For 7 films with (010) faces we compute the surface energy and mean nearest-neighbour distance with PET-OMat-S, using UPET 0.3.1, and collect the results in the table below.

```
crystal              crystal structure    film  surface energy (J/m²)  mean nearest-neighbour distance (Å)
NbMn(010)                         Cmmm  11.1 Å                  1.793                               2.5545
HfTiC(010)                        Cmmm   3.8 Å                  2.172                               2.1629
Mg2Zn3Te5(010)                     R3m   8.7 Å                  0.230                               2.6681
Si3Ge3SnC(010)                      Cm   9.5 Å                  0.680                               2.1930
HfTiN(010)                        Cmmm  15.0 Å                  2.223                               2.1282
CrAs(010)                         Pnma   5.4 Å                  1.437                               2.4408
Al3Ga3Bi2SbAs3(010)                 Cm   6.4 Å                  0.428                               2.5456
```

For the mean nearest-neighbour distance, Mg2Zn3Te5(010) marks the upper end of the table at 2.6681 Å, and HfTiN(010) marks the lower end at 2.1282 Å. On the whole, the mean nearest-neighbour distance falls as the surface energy rises, although the trend admits exceptions. One exception concerns NbMn(010) and Si3Ge3SnC(010): NbMn(010) has the higher surface energy, 1.793 J/m² compared with 0.680 J/m², but its mean nearest-neighbour distance, 2.5545 Å, is larger than the 2.1930 Å of Si3Ge3SnC(010).